Films that contain cadmium: electron affinity, band gap and surface energy

The table lists the electron affinity, band gap and surface energy of 16 films that contain cadmium, calculated with PBEsol in GPAW.

```
crystal             crystal structure    film  electron affinity (eV)  band gap (eV)  surface energy (J/m²)
Zn2CdO3(010)                     Imm2  10.0 Å                     5.4          0.786                   0.97
CdO(110)                  zinc blende   3.6 Å                     4.8          0.983                   0.73
CdSe(10-10)                  wurtzite  11.2 Å                     4.6          1.123                   0.31
CdS(110)                  zinc blende  12.5 Å                     4.5          1.458                   0.43
Na2CdSnSe4(010)                  C2/m   9.9 Å                     4.4          0.477                   0.39
MgCdSe2(100)                   Pmn2_1   8.5 Å                     4.0          1.996                   0.42
Cd3Te2Se(100)                    Imm2   9.0 Å                     4.0          1.407                   0.28
MgCd2Se3(100)                   I-4m2   6.4 Å                     4.0          1.748                   0.42
Zn2Cd3S5(010)                      Cm   5.9 Å                     4.0          1.928                   0.48
CdTe(110)                 zinc blende  11.4 Å                     3.9          1.306                   0.28
Cd2PI(11-20)                     P3m1   6.5 Å                     3.9          1.556                   0.29
Cd2Hg3Te4Se(100)                 Imm2   4.6 Å                     3.7          1.502                   0.19
ZnCd3Se2S2(010)                    Cm   4.1 Å                     3.7          2.371                   0.31
Zn2CdTe3(100)                   I-4m2  11.0 Å                     3.7          1.484                   0.31
Mg3Zn2CdTe6(10-10)               P31m  13.4 Å                     3.6          1.936                   0.30
CaCdF4(100)                      C2/m   6.2 Å                     3.6          4.400                   0.40
```

Of all entries, CaCdF4(100) reaches the largest band gap with 4.400 eV, while Na2CdSnSe4(010) stays at 0.477 eV, the smallest value listed. There is a general tendency for the electron affinity to be smaller in crystals where the band gap is larger. MgCdSe2(100) and Zn2CdTe3(100) break the pattern. MgCdSe2(100) has the larger band gap, 1.996 eV to 1.484 eV, but its electron affinity is larger, 4.0 eV to 3.7 eV. A further case is MgCd2Se3(100) against CdTe(110): band gap of 1.748 eV for MgCd2Se3(100) and 1.306 eV for CdTe(110), so MgCd2Se3(100) has the larger band gap, whereas the electron affinity of MgCd2Se3(100) is larger (4.0 eV against 3.9 eV).